### Calculated density of states near the Fermi level, lattice parameter c and mean nearest-neighbour distance for crystals of space group Amm2 that contain copper

Calculations with PBE in CP2K give the density of states near the Fermi level, lattice parameter c and mean nearest-neighbour distance of the 8 crystals of space group Amm2 that contain copper shown in the table.

| crystal | DOS within 0.2 eV of the Fermi level (states/eV per atom) | c (Å) | mean nearest-neighbour distance (Å) |
|---|---|---|---|
| Al2Ni2CuAg | 0.392 | 8.703 | 2.455 |
| Ta2CoCu | 1.016 | 9.721 | 2.557 |
| CuPt | 0.865 | 8.227 | 2.597 |
| Al2NiCu2Ag3 | 0.365 | 9.744 | 2.640 |
| CuAu | 0.266 | 8.328 | 2.649 |
| Hf2NiCu | 0.991 | 9.927 | 2.650 |
| TiAl3CuPt | 0.473 | 12.124 | 2.700 |
| Ca2CuGe | 0.617 | 10.275 | 2.737 |

At one end of the lattice parameter c range stands TiAl3CuPt with 12.124 Å. At the other end stands CuPt with 8.227 Å. As a rule, though not without exception, a crystal with a larger lattice parameter c also has a larger mean nearest-neighbour distance. The trend does not hold for every pair. Al2Ni2CuAg has the larger lattice parameter c (8.703 Å against 8.227 Å), yet its mean nearest-neighbour distance is smaller than that of CuPt (2.455 Å against 2.597 Å).